Crystals of the WC type: density and volume per atom

The table lists density and volume per atom for 8 crystals of the WC type, calculated with PET-OMat-S in UPET 0.3.1. The column for mean atomic mass is taken from the formula, not from the calculations.

```
crystal  density (g/cm³)  volume per atom (Å³)  mean atomic mass (u)
AuPt              19.472                16.717                   196
HfTe              10.758                23.623                   153
AgPt              15.306                16.433                   151
CuPt              15.390                13.953                   129
HfV               10.396                18.323                   115
RhMo              11.158                14.797                    99
HfN               13.328                11.992                    96
CoMo               9.758                13.178                    77
```

Of all entries, HfTe has the largest volume per atom (23.623 Å³) and HfN the smallest volume per atom (11.992 Å³). In most pairs, the crystal with the larger volume per atom also has the higher mean atomic mass. An exception appears with HfV (volume per atom 18.323 Å³, mean atomic mass 115 u) and AgPt (volume per atom 16.433 Å³, mean atomic mass 151 u): the crystal with the larger volume per atom, HfV, has the lower mean atomic mass. The volume per atom grows steadily along CuPt 13.953 Å³, AgPt 16.433 Å³, AuPt 16.717 Å³, where a single element is replaced by the next one down its group.